## Table of band gaps for crystals of space group Pm that contain antimony

For 7 crystals of space group Pm that contain antimony I give here the band gaps. The values come from my own calculations with r2SCAN+D3(BJ), run in VASP. The structures used here had been relaxed beforehand with PBEsol, not with the method of the calculations themselves. Of the quantities listed, only the mean atomic mass is not a calculated value, because it is given by the formula.

| crystal | band gap (eV) | mean atomic mass (u) |
|---|---|---|
| AlGaIn2Sb4 | 0.5 | 102 |
| Al4GaIn5Sb10 | 0.5 | 98 |
| In4SbAs2P | 0.0 | 95 |
| Al4Ga3In3Sb10 | 0.6 | 94 |
| Al4Ga5InSb10 | 0.5 | 89 |
| Al5GaSb3As3 | 0.9 | 66 |
| Al3Ga3Sb2As2P2 | 0.4 | 62 |

Between band gap and mean atomic mass there is no evident link in these data. The largest band gap in the table belongs to Al5GaSb3As3 (0.9 eV), the smallest to In4SbAs2P (0.0 eV).

Whether all of these crystals can actually be made is not something such calculations reveal, and some exist only on paper.